The formation energy and band gap given here for 10 crystals of space group Pc are computed values. They come from PBEsol calculations carried out with Quantum ESPRESSO 7.5. The mean atomic mass is derived from the formula of each crystal. It is not an output of the calculations.

| crystal | formation energy (eV/atom) | band gap (eV) | mean atomic mass (u) |
|---|---|---|---|
| Mg2SiSnN4 | −0.8742 | 2.3 | 31.43 |
| VWO4 | −2.2370 | 0.0 | 49.80 |
| HfTiS4 | −1.3610 | 0.4 | 59.10 |
| AlGaIn4N6 | −0.2807 | 0.2 | 53.34 |
| Pd2SeS3 | −0.3083 | 0.0 | 64.67 |
| Nb4Bi2SbAs | −0.0743 | 0.0 | 123.28 |
| ZnSiSbAs | −0.0331 | 0.5 | 72.54 |
| CoNi2PdPt | 0.0328 | 0.0 | 95.56 |
| NaLiI2O6 | −1.0162 | 2.3 | 37.97 |
| Al4As3P | −0.4687 | 1.3 | 45.46 |

Of all crystals listed, CoNi2PdPt has the highest formation energy (0.0328 eV/atom). VWO4 has the lowest formation energy (−2.2370 eV/atom). Sorting by formation energy roughly sorts the crystals by mean atomic mass as well. Where the formation energy is higher, the mean atomic mass is usually higher. Mg2SiSnN4 and VWO4 run against this trend. Mg2SiSnN4 has the higher formation energy (−0.8742 eV/atom against −2.2370 eV/atom). Yet its mean atomic mass is lower, at 31.43 u against 49.80 u. The mean formation energy is −0.1920 eV/atom for the 3 crystals that contain arsenic. It is −0.8635 eV/atom for all other crystals listed. These calculations say nothing about whether all the crystals can be made. A few of them exist only on paper.